Formation energy and volume per atom of crystals of space group P4/mmm: calculated values

Using UPET with PET-OMat-S, I calculated the formation energy and volume per atom of 8 crystals of space group P4/mmm, and these are the values.

| crystal | formation energy (eV/atom) | volume per atom (Å³) |
|---|---|---|
| La6AlSb | -0.394 | 31.185 |
| TiMoGe4 | -0.216 | 15.816 |
| Ge4TeSe2S | -0.142 | 23.323 |
| Fe2Ni2Pd5Si | -0.088 | 13.643 |
| CuAu | -0.066 | 14.883 |
| HgZnTe2 | -0.060 | 26.937 |
| Ti2Fe4SnC | 0.211 | 11.889 |
| Re6SiGeC2 | 0.498 | 13.567 |

La6AlSb has the largest volume per atom in the table (31.185 Å³), and Ti2Fe4SnC has the smallest volume per atom (11.889 Å³). The volume per atom and the formation energy tend to run against each other: a larger volume per atom mostly comes with a lower formation energy. This does not hold for HgZnTe2 and TiMoGe4. With 26.937 Å³ against 15.816 Å³, HgZnTe2 has the larger volume per atom, yet its formation energy is higher: -0.060 eV/atom against -0.216 eV/atom. For Fe2Ni2Pd5Si the volume per atom is 13.643 Å³ and the formation energy -0.088 eV/atom. For Re6SiGeC2 the volume per atom is similar at 13.567 Å³, but the formation energy is clearly different at 0.498 eV/atom.